I calculated distance to the site's neighbours, change in volume per atom and substitution energy for 18 tantalum-doped crystals with PET-MAD-S 1.6, using UPET. The results are collected in the table below.

```
crystal    crystal structure                      defect  mean distance to neighbours (Å)  change in volume (%)  substitution energy (eV)
OsO2                P4_2/mnm  Ta-doped, cell of 24 atoms                            1.998                 1.918                      −5.1
ReO3               ReO3 type  Ta-doped, cell of 32 atoms                            1.930                 1.441                      −3.8
ReMoO6                  P4mm  Ta-doped, cell of 32 atoms                            1.974                 1.910                      −2.8
ReWO6                  Fm-3m  Ta-doped, cell of 32 atoms                            1.944                 0.912                      −1.8
WO3                     Im-3  Ta-doped, cell of 32 atoms                            1.949                 4.483                      −0.9
CaMo2PbO8                I-4  Ta-doped, cell of 24 atoms                            1.872                −3.291                      −0.9
ScVO4               I4_1/amd  Ta-doped, cell of 36 atoms                            1.833                 1.871                      −0.7
MoP                  WC type  Ta-doped, cell of 36 atoms                            2.478                 0.494                      −0.4
NbSiC2                P6_3mc  Ta-doped, cell of 32 atoms                            2.057                −0.006                      −0.1
NbN                  WC type  Ta-doped, cell of 36 atoms                            2.222                −0.101                       0.0
ZrHfC                 Pmn2_1  Ta-doped, cell of 24 atoms                            2.197                −1.428                       0.1
YNbSi4                  Amm2  Ta-doped, cell of 30 atoms                            2.722                −0.164                       0.3
ZrHfN                 Pmn2_1  Ta-doped, cell of 24 atoms                            2.196                −1.338                       0.6
Hf4TiC2N3                R3m  Ta-doped, cell of 30 atoms                            2.273                −0.918                       0.6
Hf2S                P6_3/mmc  Ta-doped, cell of 24 atoms                            2.610                −1.128                       0.9
TiAs                P6_3/mmc  Ta-doped, cell of 32 atoms                            2.611                 0.207                       1.3
ZrCuSiAs              P4/nmm  Ta-doped, cell of 32 atoms                            2.723                −1.243                       1.6
ZrHfNbN3                Imm2  Ta-doped, cell of 30 atoms                            2.250                −0.614                       1.6
```

The largest value of distance to the site's neighbours in this set, 2.723 Å, is that of Ta-doped ZrCuSiAs. The smallest, 1.833 Å, is that of Ta-doped ScVO4. Crystals with a larger distance to the site's neighbours mostly have a higher substitution energy as well. Ta-doped OsO2 and Ta-doped ScVO4 are an exception. Ta-doped OsO2 has the larger distance to the site's neighbours (1.998 Å against 1.833 Å). Yet its substitution energy is lower, at −5.1 eV against −0.7 eV. I also find the tendency broken by Ta-doped MoP and Ta-doped ZrHfN. The distance to the site's neighbours of Ta-doped MoP is larger, 2.478 Å compared with 2.196 Å, but its substitution energy of −0.4 eV is lower than the 0.6 eV of Ta-doped ZrHfN. Averaged over the 7 crystals that contain oxygen, the distance to the site's neighbours is 1.929 Å, against 2.394 Å for the remaining ones. The distance to the site's neighbours hardly separates Ta-doped ReO3 from Ta-doped WO3 (1.930 Å against 1.949 Å). The substitution energy, however, does: −3.8 eV for Ta-doped ReO3, −0.9 eV for Ta-doped WO3.

Defect energies are for neutral defects, with atoms exchanged with the pure elements.